## A computational survey of Young's modulus, volume per atom, Debye temperature and Poisson's ratio in crystals of space group Pmm2

I calculated the Young's modulus, volume per atom, Debye temperature and Poisson's ratio of 11 crystals of space group Pmm2 with PET-OMat-S in UPET and list the results in the table below.

| crystal | Young's modulus (GPa) | volume per atom (Å³) | elastic Debye temperature (K) | Poisson's ratio |
|---|---|---|---|---|
| TaGaCd2As4 | 38.1 | 26.98 | 170.5 | 0.38 |
| RuMoSiGe | 166.1 | 14.05 | 365.9 | 0.36 |
| Mn3NiPdPt | 113.3 | 14.16 | 280.5 | 0.34 |
| FeCoNiCu | 178.3 | 11.26 | 413.6 | 0.32 |
| AlBAsN | 130.2 | 12.50 | 492.1 | 0.32 |
| Ti3NbSi4 | 173.3 | 15.29 | 503.3 | 0.29 |
| Hf3V5N8 | 359.5 | 9.79 | 594.2 | 0.28 |
| ZnSnSbP | 65.2 | 27.78 | 246.7 | 0.28 |
| MnFeNi5Ru | 234.6 | 11.51 | 467.0 | 0.27 |
| MnCoNiPt | 187.5 | 12.68 | 353.2 | 0.26 |
| ZrNb2MoO8 | 276.9 | 10.84 | 622.1 | 0.25 |

A higher Poisson's ratio mostly goes along with a lower Young's modulus in this set. An exception: RuMoSiGe has a higher Poisson's ratio than ZnSnSbP (0.36 against 0.28), yet its Young's modulus of 166.1 GPa is higher than the 65.2 GPa of ZnSnSbP. In terms of Poisson's ratio, TaGaCd2As4 (0.38) and ZrNb2MoO8 (0.25) mark the two ends of the set.